### Volume per atom and density across elemental crystals

The 11 elemental crystals in the table below are compared by their volume per atom and density. Every entry is a calculated value, obtained with PBE as implemented in the unnamed code.

```json
[
  {"crystal": "Co (Cmmm)", "volume per atom (Å³)": 13.0, "density (g/cm³)": 7.54},
  {"crystal": "P (Pmmm)", "volume per atom (Å³)": 16.1, "density (g/cm³)": 3.19},
  {"crystal": "Rh (Cmmm)", "volume per atom (Å³)": 16.5, "density (g/cm³)": 10.38},
  {"crystal": "Te (hcp)", "volume per atom (Å³)": 31.4, "density (g/cm³)": 6.74},
  {"crystal": "Te (Pm-3m)", "volume per atom (Å³)": 32.8, "density (g/cm³)": 6.47},
  {"crystal": "Sb (Pmmm)", "volume per atom (Å³)": 30.4, "density (g/cm³)": 6.64},
  {"crystal": "Te (P2/m)", "volume per atom (Å³)": 32.9, "density (g/cm³)": 6.44},
  {"crystal": "P (R-3)", "volume per atom (Å³)": 19.8, "density (g/cm³)": 2.59},
  {"crystal": "Ge (P6mm)", "volume per atom (Å³)": 28.1, "density (g/cm³)": 4.29},
  {"crystal": "Sb (P3_221)", "volume per atom (Å³)": 30.1, "density (g/cm³)": 6.71},
  {"crystal": "P (P4_132)", "volume per atom (Å³)": 16.4, "density (g/cm³)": 3.14}
]
```

- Among these crystals, Rh has the highest density, at 10.38 g/cm³, and P (R-3) the lowest, at 2.59 g/cm³.
- In this table, the density and the volume per atom show no clear relation to each other.
- To obtain the density, one divides the mean atomic mass by the volume per atom. When these are expressed in u and Å³ respectively, the quotient multiplied by 1.6605 gives g/cm³.
- Averaged over the 3 crystals that contain phosphorus, the density is 2.97 g/cm³. For the remainder, the average is 6.90 g/cm³.